**Sheets that contain phosphorus: calculated in-plane Young's modulus and mean nearest-neighbour distance**

We report the in-plane Young's modulus and mean nearest-neighbour distance of 6 sheets that contain phosphorus. Each value was calculated with PBE, as implemented in VASP.

```
crystal,in-plane Young's modulus (N/m),mean nearest-neighbour distance (Å)
ZnGa2P2I2,20.0,2.44
ZnAlGaP2I2,20.5,2.41
InBiPCl,36.0,2.78
InBiPBr,38.3,2.85
InBiPF,40.8,2.56
InBiPI,41.4,2.92
```

Where the mean nearest-neighbour distance is larger, the in-plane Young's modulus is usually higher too. Compared with ZnAlGaP2I2, ZnGa2P2I2 has a larger mean nearest-neighbour distance (2.44 Å against 2.41 Å) but a lower in-plane Young's modulus (20.0 N/m against 20.5 N/m), contrary to the trend. Separating the 3 crystals that contain iodine from the rest gives a mean in-plane Young's modulus of 27.3 N/m for this group and 38.4 N/m for the remainder.